Each of the 7 crystals that contain oxygen in the table was calculated with r2SCAN using the unnamed plane-wave code, and the columns give their volume per atom and Debye temperature.

```
crystal            volume per atom (Å³)  elastic Debye temperature (K)
ScAlSi2O7 (C2)                     10.4                         739.27
ZrAl2O5 (Cmcm)                     11.1                         639.78
GeSnO4 (P-42_1m)                   10.7                         635.67
Sc2GeO5 (C2/c)                     12.7                         588.69
YGaO3 (R3c)                        11.2                         525.35
Ti2Pb2O5 (P4/mmm)                  13.9                         363.28
GeO2 (I-42d)                       16.0                         299.25
```

There is a general tendency in the table for the Debye temperature to be lower when the volume per atom is larger. ZrAl2O5 and GeSnO4 show that the rule can fail. The volume per atom is larger for ZrAl2O5 (11.1 Å³) than for GeSnO4 (10.7 Å³), whereas the Debye temperature is higher for ZrAl2O5 (639.78 K) than for GeSnO4 (635.67 K). Of the crystals listed, GeO2 has the largest volume per atom, 16.0 Å³, and ScAlSi2O7 the smallest, 10.4 Å³.